All mean nearest-neighbour distance, formation energy and density values in the following table come from PBE calculations in GPAW. The table covers 11 crystals of space group Cmmm.

```
crystal	mean nearest-neighbour distance (Å)	formation energy (eV/atom)	density (g/cm³)
Ge3SnSe4	2.8443	-0.2610	5.678
CaLiCu4	2.5999	-0.1202	5.145
Ga4Te3S	2.7480	-0.2878	5.302
MgZnGe2O4	2.1706	-1.2068	5.188
MnPbO4	1.9664	-1.1349	7.504
Hf3O8	2.0717	-2.3096	7.108
Ru3O8	1.8905	-0.7553	5.840
TaNb3O8	2.0272	-2.5515	6.812
Fe3Co	2.4602	-0.0127	8.095
ZrSiO4	1.8713	-2.7955	4.812
In2Ag9Au	2.9314	-0.0479	10.414
```

The largest mean nearest-neighbour distance in the table belongs to In2Ag9Au (2.9314 Å), the smallest to ZrSiO4 (1.8713 Å). As a rule, where the formation energy is higher, the mean nearest-neighbour distance is larger too. There are exceptions, such as Ru3O8 and Hf3O8: Ru3O8 has the higher formation energy (−0.7553 eV/atom against −2.3096 eV/atom), yet its mean nearest-neighbour distance is smaller (1.8905 Å against 2.0717 Å).